## Calculated elastic constant C13, volume per atom and elastic constant C33 of elemental crystals

Below, 9 elemental crystals are listed together with their elastic constant C13, volume per atom and elastic constant C33. All values were computed in SIESTA with PBE.

```
crystal  structure  C13 (GPa)  volume per atom (Å³)  C33 (GPa)
Ta          P6/mmm      88.01                  18.7     428.57
Nb          P6/mmm      88.17                  18.6     362.52
Ti          P6/mmm      55.38                  17.2     254.21
Pd             fcc     154.29                  15.3     194.85
Au          I4/mmm     140.04                  18.2     149.51
Al        P6_3/mmc      54.34                  16.5     113.49
Cd             hcp      44.60                  21.9      59.77
Sn          I4/mmm      40.39                  28.7      44.39
Na             hcp       4.40                  36.8      18.08
```

Volume per atom and elastic constant C13 are negatively correlated in this set: crystals whose volume per atom is larger mostly have a lower elastic constant C13. One exception concerns Nb and Al. The volume per atom is larger for Nb (18.6 Å³) than for Al (16.5 Å³), whereas the elastic constant C13 is higher for Nb (88.17 GPa) than for Al (54.34 GPa). Na and Pd mark the two ends of the volume per atom range, at 36.8 Å³ and 15.3 Å³ respectively.